Data set of point defects in crystals that contain nickel: change in volume per atom, density of states near the Fermi level and distance to the site's neighbours

This table lists the change in volume per atom, density of states near the Fermi level and distance to the site's neighbours of 9 point defects in crystals that contain nickel. All values were calculated with HISS in the unnamed plane-wave code.

```
crystal   crystal structure                      defect  change in volume (%)  DOS within 0.4 eV of the Fermi level (states/eV per atom)  mean distance to neighbours (Å)
AlNi              CsCl type  Sc-doped, cell of 32 atoms                   4.1                                                       0.31                             2.68
Ni4W                   I4/m  Au-doped, cell of 30 atoms                   2.1                                                       0.44                             2.59
CaAl2Ni3             P6/mmm  Ba-doped, cell of 36 atoms                   1.9                                                       0.27                             3.25
Al3Ni2                P-3m1  Sn-doped, cell of 30 atoms                   1.5                                                       0.20                             2.73
NiSi2              fluorite  Ag-doped, cell of 24 atoms                   0.9                                                       0.14                             2.46
V3Ni                  Pm-3n  Mo-doped, cell of 32 atoms                   0.8                                                       0.75                             2.70
Ni2Ge              P6_3/mmc  Fe-doped, cell of 36 atoms                   0.7                                                       0.34                             2.54
HfNi2Si2             I4/mmm  Ge-doped, cell of 45 atoms                   0.4                                                       0.30                             2.30
AlGa8Ni6                R-3  Zn-doped, cell of 30 atoms                   0.1                                                       0.20                             2.44
```

The highest density of states near the Fermi level here is that of Mo-doped V3Ni, 0.75 states/eV per atom, and the lowest is that of Ag-doped NiSi2, 0.14 states/eV per atom. We see no clear connection between the density of states near the Fermi level and the distance to the site's neighbours of these crystals.